**Lattice parameter c, minimum direct gap, lattice parameter b and density of crystals of space group P2_1 that contain nitrogen from calculation**

Calculations with r2SCAN in the unnamed plane-wave code supplied the lattice parameter c, minimum direct gap, lattice parameter b and density shown here for 7 crystals of space group P2_1 that contain nitrogen.

| crystal | c (Å) | minimum direct gap (eV) | b (Å) | density (g/cm³) |
|---|---|---|---|---|
| ZrSiN2O | 5.986 | 3.71 | 5.04 | 3.46 |
| SiGeN2O | 5.373 | 4.48 | 4.98 | 3.75 |
| ZnH4SeN2 | 7.196 | 2.99 | 6.45 | 3.25 |
| TiSiN2O | 5.652 | 2.88 | 5.02 | 2.84 |
| HfSiN2O | 5.934 | 4.23 | 5.06 | 5.37 |
| AlGaIn2N4 | 6.746 | 1.18 | 5.35 | 6.09 |
| ZnTeH4N2 | 7.384 | 2.76 | 6.93 | 3.51 |

At 7.384 Å, the lattice parameter c of ZnTeH4N2 is the largest listed. SiGeN2O sits at the other end with 5.373 Å. Crystals with a larger lattice parameter c mostly have a larger lattice parameter b as well, though not without exceptions. For ZrSiN2O (lattice parameter c 5.986 Å, lattice parameter b 5.04 Å) and HfSiN2O (lattice parameter c 5.934 Å, lattice parameter b 5.06 Å), the tendency fails: the larger lattice parameter c belongs to ZrSiN2O, yet its lattice parameter b is smaller. No monotonic trend in lattice parameter c appears down the group: TiSiN2O 5.652 Å, ZrSiN2O 5.986 Å, HfSiN2O 5.934 Å. Crystals that contain oxygen, 4 in all, reach a mean lattice parameter c of 5.736 Å. The remaining ones come to 7.109 Å.